**Density of states near the Fermi level and defect formation energy of point defects in crystals that contain iron, a worked exercise**

Consider the following 11 point defects in crystals that contain iron. Their density of states near the Fermi level and defect formation energy were calculated using GPAW 26.7.0 at the r2SCAN level, and the results are given in the table.

| crystal | crystal structure | defect | DOS within 0.4 eV of the Fermi level (states/eV per atom) | defect formation energy (eV) |
|---|---|---|---|---|
| GaFe3Ge2 | P6/mmm | B interstitial, cell of 37 atoms | 0.46 | 2.312 |
| TiFe2Sn | Heusler | Sn-on-Ti antisite, cell of 32 atoms | 0.30 | 2.873 |
| AlFe2Mo | I4/mmm | Al-on-Mo antisite, cell of 32 atoms | 0.60 | -0.232 |
| Y2Al4FeGe2 | I4/mmm | Y vacancy, cell of 35 atoms | 0.42 | 3.718 |
| Zr6Al2Fe | P-62m | Al vacancy, cell of 26 atoms | 1.08 | 2.787 |
| ZrFe2 | cubic Laves | Zr vacancy, cell of 23 atoms | 0.64 | 2.699 |
| BaAl9Fe2 | P6/mmm | Fe vacancy, cell of 23 atoms | 0.41 | 1.030 |
| FePdSi4 | R-3m | Fe vacancy, cell of 23 atoms | 0.34 | 1.187 |
| FeCo | CsCl type | Fe-on-Co antisite, cell of 32 atoms | 0.36 | -0.238 |
| Fe3Ni | Cu3Au type | Fe-on-Ni antisite, cell of 32 atoms | 0.88 | 0.360 |
| Zr2Fe | I4/mcm | Fe vacancy, cell of 23 atoms | 1.03 | 1.138 |

Knowing the defect formation energy of a crystal in this table tells us little about its density of states near the Fermi level. No crystal in the table exceeds the defect formation energy of the Y vacancy in Y2Al4FeGe2, which is 3.718 eV, and none falls below that of the Fe-on-Co antisite in FeCo, which is -0.238 eV. We treat the defects as neutral and quote their energies for exchange of atoms with the pure elements.